The table lists the electron affinity and ionisation energy of 16 films that contain aluminium, as calculated with HSEsol in VASP 6.6.1. The structures used had been relaxed beforehand with r2SCAN.

| crystal | crystal structure | film | electron affinity (eV) | ionisation energy (eV) |
|---|---|---|---|---|
| Al2Ga3SbAs3N3(10-10) | P31m | 5.1 Å | 3.99 | 4.83 |
| AlGa4P5(11-20) | R3m | 3.8 Å | 3.54 | 6.19 |
| AlGa2In2P5(11-20) | R3m | 7.9 Å | 3.88 | 5.85 |
| AlAs(110) | zinc blende | 18.1 Å | 4.25 | 5.83 |
| ScAl2InN4(11-20) | P3m1 | 5.0 Å | 3.28 | 5.26 |
| Al3In2P5(11-20) | R3m | 6.0 Å | 4.75 | 5.99 |
| Al4GaSb5(11-20) | R3m | 8.7 Å | 3.95 | 5.28 |
| AlGeP(11-20) | P3m1 | 3.9 Å | 3.99 | 5.62 |
| Y2ScAlO6(11-20) | P-6m2 | 3.5 Å | 1.93 | 6.92 |
| AlInAs2(11-20) | P3m1 | 10.4 Å | 3.78 | 5.61 |
| AlBN2(11-20) | P3m1 | 7.1 Å | 2.12 | 5.82 |
| AlIn2As3(100) | I-4m2 | 4.2 Å | 3.44 | 5.66 |
| Al3As2P(11-20) | P3m1 | 6.0 Å | 4.92 | 5.91 |
| Al3AsPN(11-20) | P3m1 | 7.3 Å | 3.72 | 5.77 |
| Al4InSb4P(100) | I-4 | 9.6 Å | 4.37 | 5.25 |
| AlGaSbAs(11-20) | R3m | 4.2 Å | 3.51 | 5.69 |

No consistent connection is found here between electron affinity and ionisation energy.